## Minimum direct gap, ionisation energy and electron affinity for films that contain arsenic, as calculated

The following table holds 20 films that contain arsenic. For each of them the minimum direct gap, ionisation energy and electron affinity were calculated with HSE06, and the program used was VASP 6.6.1. The atomic positions and cell shapes come from an earlier relaxation with r2SCAN.

| crystal | crystal structure | film | minimum direct gap (eV) | ionisation energy (eV) | electron affinity (eV) |
|---|---|---|---|---|---|
| Al3BiSbAs(11-20) | P3m1 | 8.6 Å | 1.7 | 5.13 | 3.8 |
| KSn2AsBr2(11-20) | P-6m2 | 4.2 Å | 1.9 | 4.83 | 3.1 |
| B5SbAs4(11-20) | R3m | 3.4 Å | 2.2 | 5.81 | 3.9 |
| PtSbAs(001) | P2_13 | 6.2 Å | 0.7 | 5.15 | 4.5 |
| Ga3In2SbAs4(11-20) | R3m | 8.4 Å | 1.6 | 5.24 | 3.6 |
| Al3GaBiAs3(11-20) | R3m | 4.1 Å | 2.5 | 5.67 | 3.4 |
| AlGa2Sb2As(11-20) | P3m1 | 4.2 Å | 2.2 | 5.51 | 3.4 |
| Ga2InSbAs2(100) | Imm2 | 6.3 Å | 1.3 | 5.16 | 4.4 |
| InAs(110) | zinc blende | 10.7 Å | 1.3 | 5.23 | 4.0 |
| In3As2P(100) | Imm2 | 6.4 Å | 1.5 | 5.40 | 4.3 |
| Al5SbAs3P(11-20) | R3m | 6.1 Å | 0.8 | 5.57 | 4.8 |
| RuAs4(010) | P2_1/c | 7.6 Å | 0.4 | 5.06 | 4.6 |
| MgCdAsCl(11-20) | P3m1 | 6.6 Å | 1.5 | 5.50 | 4.0 |
| GaIn4Sb3As2(010) | Cm | 8.9 Å | 1.5 | 5.07 | 3.6 |
| B3AsP2(11-20) | P3m1 | 6.5 Å | 1.5 | 6.13 | 4.8 |
| Al5SbAs2P2(010) | Imm2 | 6.0 Å | 0.9 | 5.27 | 4.9 |
| GaInAs2(100) | Pmn2_1 | 16.5 Å | 1.4 | 5.26 | 3.9 |
| ZnSnAs2(110) | I-42d | 4.1 Å | 1.9 | 5.53 | 4.0 |
| AlAs(110) | zinc blende | 10.0 Å | 1.9 | 5.80 | 4.3 |
| AlTlAsP(11-20) | P3m1 | 6.2 Å | 1.5 | 5.57 | 4.5 |

Crystals with a larger electron affinity mostly have a smaller minimum direct gap. AlAs(110) and GaIn4Sb3As2(010) go against the tendency. Although the electron affinity of AlAs(110) is larger (4.3 eV versus 3.6 eV), its minimum direct gap is larger than that of GaIn4Sb3As2(010) (1.9 eV versus 1.5 eV). The mean electron affinity is 4.7 eV for the 5 crystals that contain phosphorus and 3.9 eV for all the others.